**Crystals that contain silicon: calculated net spin moments per atom**

This table collects calculated net spin moments per atom for 19 crystals that contain silicon, obtained with PBE in GPAW. All crystal structures had previously been relaxed using PBEsol. The mean atomic mass is fixed by the formula of each crystal.

| crystal | structure | mean atomic mass (u) | net moment per atom (μB) |
|---|---|---|---|
| AlFe3Si | Pm-3m | 44.5 | 0.98 |
| Fe6SiGe2Sn3 | P3m1 | 72.0 | 0.67 |
| La4Mn3RuSi4 | Pmm2 | 77.8 | 0.45 |
| Co3SiGe | P-6m2 | 55.5 | 0.36 |
| YTi2Si2 | P-3m1 | 48.2 | 0.32 |
| CeAlSi | I4_1md | 65.1 | 0.29 |
| TiSiSnC | Pmm2 | 51.7 | 0.28 |
| CoSi | CsCl type | 43.5 | 0.28 |
| Co3Si2 | P-6m2 | 46.6 | 0.27 |
| Co4SiGe | Pmc2_1 | 56.1 | 0.22 |
| NbMnSi | P-62m | 58.6 | 0.21 |
| VNiSiGe | Pmn2_1 | 52.6 | 0.21 |
| LaCoPtSi2 | I-4m2 | 89.8 | 0.20 |
| VCo4Si | Pmc2_1 | 52.5 | 0.19 |
| VNi2Pd3SiGe2 | Pm | 73.4 | 0.16 |
| V3PtSi4 | Pm | 57.5 | 0.12 |
| ZrCoNiSi2 | I-4m2 | 53.0 | 0.12 |
| CoPd4PtSi3 | Pm | 84.9 | 0.09 |
| NbCoNiSi2 | I-4m2 | 53.3 | 0.04 |

The net spin moment per atom ranges from 0.04 μB for NbCoNiSi2 to 0.98 μB for AlFe3Si. Within this table, the mean atomic mass cannot be read from the net spin moment per atom. The 4 crystals that contain nickel have a mean net spin moment per atom of 0.13 μB. The others have a mean net spin moment per atom of 0.33 μB.